**Calculated minimum direct gap and effective hole mass of crystals of three elements**

The table covers 11 crystals of three elements. Their minimum direct gap and effective hole mass were obtained from calculations with rVV10 in VASP. The crystal structures had been relaxed beforehand with PBEsol.

```
crystal   structure  minimum direct gap (eV)  hole mass (mₑ)
Si6Ge7Sn         R3                    1.068             0.1
NaBiS2     I4_1/amd                    0.953             0.1
Al2SbAs       P-4m2                    0.677             0.2
MgZnSe2      P6_3mc                    1.461             0.3
Al3AsP2        Imm2                    1.593             0.4
MgSc2Se4     spinel                    1.008             0.4
B2PN          I-42d                    2.506             0.5
MgSc2S4      spinel                    1.517             0.6
MgSc2O4      spinel                    3.865             1.1
Sr2ZrO4      I4/mmm                    3.385             1.5
YNbO4          P2/c                    3.833             1.7
```

The minimum direct gap ranges from 0.677 eV for Al2SbAs to 3.865 eV for MgSc2O4. A larger effective hole mass mostly goes with a larger minimum direct gap.

Compare Al2SbAs and Si6Ge7Sn: effective hole mass 0.2 mₑ and 0.1 mₑ, minimum direct gap 0.677 eV and 1.068 eV. Despite the larger effective hole mass, Al2SbAs has the smaller minimum direct gap. Within one group, the minimum direct gap falls with each heavier member of the series MgSc2O4 3.865 eV, MgSc2S4 1.517 eV, MgSc2Se4 1.008 eV.